## Transverse speed of sound and elastic constant C44 across crystals that contain magnesium

The table holds calculated transverse speed of sound and elastic constant C44 for 9 crystals that contain magnesium. All runs used PBE in Quantum ESPRESSO.

```
crystal             structure  transverse speed of sound (km/s)  C44 (GPa)
Mg4ZnO5                  I4/m                               5.0      128.2
Mg2Si            antifluorite                               4.8       45.0
Mg4ZnS5                  I4/m                               4.0       53.4
MgSc4ZnN4F4             F-43m                               3.4       52.8
RbMgF3       cubic perovskite                               3.2       46.6
Mg2ZnCdS4               I-42m                               2.6       30.8
MgZn2HgS4                P3m1                               2.2       18.5
MgTe2                    Pa-3                               2.0       22.8
Mg3Te2Se                 P3m1                               1.9       11.5
```

I see a tendency for a higher transverse speed of sound to go with a higher elastic constant C44. It is not without exceptions. Mg2Si and MgSc4ZnN4F4 do not fit the tendency. With 4.8 km/s against 3.4 km/s, Mg2Si has the higher transverse speed of sound, while its elastic constant C44 of 45.0 GPa is lower than the 52.8 GPa of MgSc4ZnN4F4. The transverse speed of sound is highest for Mg4ZnO5 and lowest for Mg3Te2Se, at 5.0 km/s and 1.9 km/s respectively.